Crystals that contain lithium compared by volume per atom and density of states near the Fermi level

Below are volume per atom and density of states near the Fermi level of 9 crystals that contain lithium. None of the values is measured. They were computed in the unnamed code with PBEsol. Mean atomic mass comes from the chemical formula, not from the calculations.

```
crystal	volume per atom (Å³)	DOS within 0.2 eV of the Fermi level (states/eV per atom)	mean atomic mass (u)
RbLiCuBr4 (I-4m2)	34.09	0.4	68
CaLiPb (P-6m2)	25.06	0.4	85
LiLa2NiSb4 (P-4m2)	23.99	0.4	104
LiIn3 (Cu3Au type)	22.49	0.4	88
Li5Y (P6/mmm)	21.47	0.8	21
LiSc (P4mm)	21.33	1.2	26
LiCd2P2 (I4/mmm)	20.35	0.4	59
Li7Mg (P-6m2)	20.10	0.5	9
Li3Pd (Cu3Au type)	14.22	0.3	32
```

The volume per atom and the mean atomic mass tend to rise together. Crystals with a larger volume per atom mostly have a higher mean atomic mass. The trend fails for RbLiCuBr4 and LiLa2NiSb4. By volume per atom, RbLiCuBr4 is ahead: 34.09 Å³ against 23.99 Å³. By mean atomic mass, the result is lower for RbLiCuBr4: 68 u against 104 u. LiCd2P2 and Li7Mg have nearly the same volume per atom: 20.35 Å³ and 20.10 Å³. Their mean atomic masses differ clearly: 59 u and 9 u. RbLiCuBr4 has the largest volume per atom in the table: 34.09 Å³. Li3Pd has the smallest: 14.22 Å³.